**Calculated maximum atomic spin moment, density of states near the Fermi level and degree of spin polarisation near the Fermi level for crystals that contain vanadium**

For 7 crystals that contain vanadium we calculated the maximum atomic spin moment, density of states near the Fermi level and degree of spin polarisation near the Fermi level with TPSS, using VASP, and the results are collected in the following table.

\begin{tabular}{lrrrr}
\hline
crystal & structure & max. spin moment of an atom (μB) & DOS within 0.2 eV of the Fermi level (states/eV per atom) & degree of spin polarisation (\%) \\
\hline
VAu3 & Cu3Au type & 2.50 & 0.85 & 42.5 \\
CeVO3 & cubic perovskite & 1.56 & 1.58 & 90.6 \\
VN & zinc blende & 0.95 & 1.15 & 64.8 \\
NdVO3 & cubic perovskite & 3.12 & 1.56 & 85.6 \\
HfVFe2 & Heusler & 0.87 & 0.86 & 62.4 \\
VBeFe2 & Heusler & 0.58 & 0.79 & 72.8 \\
TiNbVN3 & Imm2 & 1.08 & 0.49 & 13.7 \\
\hline
\end{tabular}

The highest density of states near the Fermi level belongs to CeVO3 (1.58 states/eV per atom). The lowest density of states near the Fermi level belongs to TiNbVN3 (0.49 states/eV per atom). As a rule of thumb for this table, the degree of spin polarisation near the Fermi level is higher in crystals whose density of states near the Fermi level is higher. Not every pair fits. HfVFe2 has a density of states near the Fermi level of 0.86 states/eV per atom and VBeFe2 one of 0.79 states/eV per atom, so the density of states near the Fermi level of HfVFe2 is higher, but the degree of spin polarisation near the Fermi level of HfVFe2 is lower: 62.4 %, compared with 72.8 % for VBeFe2.